### Minimum direct gaps of crystals of three elements

Calculated minimum direct gaps for 9 crystals of three elements. Method PBE, program Elk 10.4.9. Structures relaxed beforehand with r2SCAN. The mean atomic mass needs no calculation and is given from the formula.

| crystal | structure | mean atomic mass (u) | minimum direct gap (eV) |
|---|---|---|---|
| CaZrO3 | cubic perovskite | 35.86 | 3.653 |
| ScTaO4 | P-4m2 | 48.32 | 3.022 |
| CuRhO2 | R-3m | 49.61 | 1.021 |
| Be4TeSe3 | P-43m | 50.07 | 2.054 |
| Si4GeSn | P3m1 | 50.61 | 0.339 |
| YTaO4 | P-4m2 | 55.64 | 2.915 |
| HfSiC2 | R3m | 57.65 | 1.277 |
| LuYO3 | P3m1 | 62.37 | 4.202 |
| SnPbO3 | cubic perovskite | 74.78 | 2.477 |

- Range of minimum direct gap: from 0.339 eV for Si4GeSn to 4.202 eV for LuYO3.
- Checked minimum direct gap against mean atomic mass: no clear connection in these data.
- The 6 crystals that contain oxygen average 2.882 eV in minimum direct gap. The others average 1.223 eV.